Below are 13 crystals of three elements with their band gap, formation energy and volume per atom. The values come from calculations with revPBE+D3(BJ), run in VASP. The mean atomic mass comes from the chemical formula, not from the calculations.

| crystal | band gap (eV) | mean atomic mass (u) | formation energy (eV/atom) | volume per atom (Å³) |
|---|---|---|---|---|
| Ge3Sn3N8 (R3) | 0.8 | 49 | 0.1485 | 13.1 |
| In2AuSb3 (P-3m1) | 0.0 | 132 | -0.0084 | 25.6 |
| Al3Sb2As (Imm2) | 1.1 | 67 | -0.1043 | 26.4 |
| Al2TeSe (R3m) | 0.9 | 65 | -0.3838 | 26.7 |
| AlB5N6 (P-6m2) | 2.2 | 14 | -0.6835 | 9.7 |
| AgHF2 (R-3m) | 1.8 | 37 | -1.1701 | 14.9 |
| CaZn5O6 (P3m1) | 0.9 | 39 | -1.5541 | 13.0 |
| Si2CO2 (I-4m2) | 2.7 | 20 | -1.5648 | 10.5 |
| Ca3PbO (Pm-3m) | 0.0 | 69 | -1.6538 | 22.1 |
| Ca3SnO (Pm-3m) | 0.0 | 51 | -1.7537 | 21.7 |
| MgZnO2 (R-3m) | 2.7 | 30 | -2.0596 | 9.6 |
| LiHF2 (R-3m) | 8.4 | 11 | -2.2924 | 8.7 |
| Si3GeO8 (P3m1) | 4.5 | 24 | -2.3005 | 18.4 |

The band gap and the mean atomic mass tend to run opposite. A larger band gap usually comes with a lower mean atomic mass. This does not hold for Al3Sb2As and Ge3Sn3N8. Al3Sb2As has the larger band gap of the two, 1.1 eV against 0.8 eV. Its mean atomic mass of 67 u is higher than the 49 u of Ge3Sn3N8. The mean band gap is 0.3 eV for the 3 crystals that contain calcium and 2.5 eV for the rest.